# Films with (110) faces: calculated surface energy and mean nearest-neighbour distance

Using UPET 0.3.1 with PET-MAD-S 1.6, surface energy and mean nearest-neighbour distance were calculated for 14 films with (110) faces. The table gives the results.

```
crystal	crystal structure	film	surface energy (J/m²)	mean nearest-neighbour distance (Å)
LiIn(110)	CsCl type	4.7 Å	0.47	2.99
TiZn(110)	CsCl type	8.8 Å	2.02	2.70
W(110)	bcc	6.7 Å	3.53	2.68
CdSe(110)	zinc blende	8.7 Å	0.35	2.60
AlRu(110)	CsCl type	17.0 Å	2.44	2.57
AlInCu(110)	Fmmm	4.4 Å	0.90	2.57
LiGaAu(110)	half-Heusler	6.4 Å	0.63	2.54
GaAs(110)	zinc blende	14.2 Å	0.67	2.44
AlAs(110)	zinc blende	10.1 Å	0.85	2.44
CuSe2(110)	Pnnm	7.9 Å	0.56	2.39
Mn(110)	fcc	13.5 Å	3.23	2.34
YN(110)	rock salt	6.9 Å	2.20	2.23
Ta2VC3(110)	I4/mmm	8.8 Å	1.52	2.08
SiO2(110)	rutile	6.0 Å	1.07	1.69
```

Between CdSe(110) (0.35 J/m²) and W(110) (3.53 J/m²) lies the whole spread of surface energy in this table. Here the mean nearest-neighbour distance gives no useful hint about the surface energy. With mean nearest-neighbour distances of 2.57 Å and 2.54 Å, AlRu(110) and LiGaAu(110) are close, but their surface energies of 2.44 J/m² and 0.63 J/m² are not.